The values of band gap and effective electron mass shown here for 8 crystals that contain potassium come from PBE calculations carried out in Quantum ESPRESSO.

| crystal | structure | band gap (eV) | electron mass (mₑ) |
|---|---|---|---|
| CsKPbH6O6 | R3 | 2.1 | 0.535 |
| KIO4 | F-43m | 2.0 | 0.611 |
| K2O | P-3 | 1.8 | 0.377 |
| KYTi2O6 | P4/mmm | 1.6 | 0.595 |
| K2NaGaP2 | Ibam | 1.3 | 0.172 |
| K4I2O | I4/mmm | 1.3 | 0.347 |
| K4AgAuSb2 | C2/m | 1.1 | 0.359 |
| KMg3ZnAsO3 | Amm2 | 0.9 | 0.128 |

- The band gap ranges from 0.9 eV for KMg3ZnAsO3 up to 2.1 eV for CsKPbH6O6.
- There is a general tendency here: where the band gap is larger, the effective electron mass is usually larger as well.
- Comparing K2NaGaP2 and K4AgAuSb2 shows an exception. The band gap is larger for K2NaGaP2 (1.3 eV) than for K4AgAuSb2 (1.1 eV). The effective electron mass, however, is smaller for K2NaGaP2 (0.172 mₑ) than for K4AgAuSb2 (0.359 mₑ).